# How crystals that contain gallium differ in Poisson's ratio and Young's modulus

Here are 8 crystals that contain gallium, with their Poisson's ratio and Young's modulus as calculated with PBE using VASP.

| crystal | Poisson's ratio | Young's modulus (GPa) |
|---|---|---|
| Li2AlGaGe2 (R3m) | 0.165 | 106.27 |
| Ga3SbAs2 (I-4m2) | 0.237 | 86.07 |
| ScAlGa2N4 (P-42m) | 0.302 | 194.23 |
| Ga4SbAs2P (P-42m) | 0.233 | 93.39 |
| Al4GaP5 (I-4m2) | 0.254 | 120.18 |
| GaInAsP (I2_12_12_1) | 0.254 | 89.14 |
| Ga4SbAs2P (Cm) | 0.229 | 95.02 |
| ZnGa2Se4 (I-4) | 0.236 | 58.39 |

Set side by side, the Young's moduli and Poisson's ratios in the table do not follow each other in any obvious way.